For 9 crystals of space group I4mm, the minimum direct gap and mean nearest-neighbour distance were calculated with r2SCAN+D3(BJ), using GPAW 26.7.0, and are collected in the table that follows.

| crystal | minimum direct gap (eV) | mean nearest-neighbour distance (Å) |
|---|---|---|
| ZnSnO2 | 1.7 | 2.08 |
| HBr | 4.7 | 1.43 |
| HCl | 5.9 | 1.29 |
| Cs2SnI4BrCl | 0.7 | 3.01 |
| MgSnO2 | 2.6 | 2.05 |
| Hg2ICl | 2.8 | 2.58 |
| K2SnI4BrCl | 0.7 | 2.96 |
| MgSn3O4 | 2.2 | 2.07 |
| Rb2SnI4BrCl | 0.7 | 2.98 |

The mean nearest-neighbour distance and the minimum direct gap tend to move in opposite directions: where the mean nearest-neighbour distance is larger, the minimum direct gap is mostly smaller. One exception is Hg2ICl. Its mean nearest-neighbour distance of 2.58 Å exceeds the 2.07 Å of MgSn3O4, while its minimum direct gap, at 2.8 eV, is larger than that of MgSn3O4, at 2.2 eV. The mean minimum direct gap is 1.4 eV among the 6 crystals that contain tin and 4.5 eV among the rest.